**Calculated band gap on the k-point mesh, net spin moment per atom, formation energy and volume per atom of crystals of four elements**

The following values of band gap on the k-point mesh, net spin moment per atom, formation energy and volume per atom for 9 crystals of four elements are calculated, not measured. The calculations used PBE+U as implemented in VASP. A gap below 0.1 eV counts as zero.

| crystal | structure | gap on the k-point mesh (eV) | net moment per atom (μB) | formation energy (eV/atom) | volume per atom (Å³) |
|---|---|---|---|---|---|
| LiVGeO4 | Cmcm | 2.35 | 0.000 | -2.37 | 10.8 |
| KLiCoO2 | C2/m | 1.98 | 0.000 | -1.63 | 13.2 |
| VAgPdF6 | P31c | 0.78 | 0.000 | -2.13 | 14.1 |
| Rb2CoGe2O6 | C222_1 | 2.15 | 0.273 | -2.02 | 17.1 |
| Ba2VO3F | P4/nmm | 0.66 | 0.286 | -3.13 | 16.3 |
| Rb5Mn2FeO6 | I-42d | 0.96 | 0.357 | -1.61 | 21.2 |
| Na11Mn2Tl3O9 | P3 | 0.57 | 0.400 | -1.41 | 17.6 |
| KLi2CrO3 | Pnma | 0.74 | 0.429 | -1.92 | 12.7 |
| Ba3Mn2MoO9 | P6_3/mmc | 0.00 | 0.533 | -2.57 | 13.9 |

The band gap on the k-point mesh ranges from 0.00 eV for Ba3Mn2MoO9 to 2.35 eV for LiVGeO4. Crystals with a larger band gap on the k-point mesh generally have a smaller net spin moment per atom, though not without exception. The tendency does not hold for Rb2CoGe2O6 and VAgPdF6. Although Rb2CoGe2O6 has a larger band gap on the k-point mesh (2.15 eV, against 0.78 eV for VAgPdF6), its net spin moment per atom of 0.273 μB is larger than the 0.000 μB of VAgPdF6.